**Crystals of space group R3m, computed minimum direct gaps**

For 14 crystals of space group R3m, minimum direct gaps were calculated with LDA, using Quantum ESPRESSO 7.5. The results are tabulated below. All structures were relaxed with PBE before these calculations. The mass column is derived from the formula alone.

```
crystal,mean atomic mass (u),minimum direct gap (eV)
K2TaNbO6,44.80,2.200
CsScPBr,72.19,1.699
KScPBr,48.73,2.031
Hf2Si3C5,50.13,0.727
B2PN,16.65,1.460
Zr2Si3C5,32.68,0.265
Al5As2P3,37.77,1.947
Mg3Cd2TeS4,55.36,0.151
Ti2Si3C5,24.00,0.708
ZnS,48.72,1.775
BaPbSO,98.15,1.804
Ga2AsP,61.34,0.520
MgGa2O4,32.54,2.268
Y4CdAs4S,79.98,1.376
```

MgGa2O4 has the largest minimum direct gap, 2.268 eV. Mg3Cd2TeS4 has the smallest, 0.151 eV. No clear link between minimum direct gap and mean atomic mass appears in these data.

ZnS and BaPbSO have nearly the same minimum direct gap (1.775 eV, 1.804 eV) but clearly different mean atomic mass (48.72 u, 98.15 u). Mean minimum direct gap: 0.567 eV for the 3 crystals that contain silicon, 1.566 eV for the rest. No monotonic trend in minimum direct gap down the group: Ti2Si3C5 0.708 eV, Zr2Si3C5 0.265 eV, Hf2Si3C5 0.727 eV.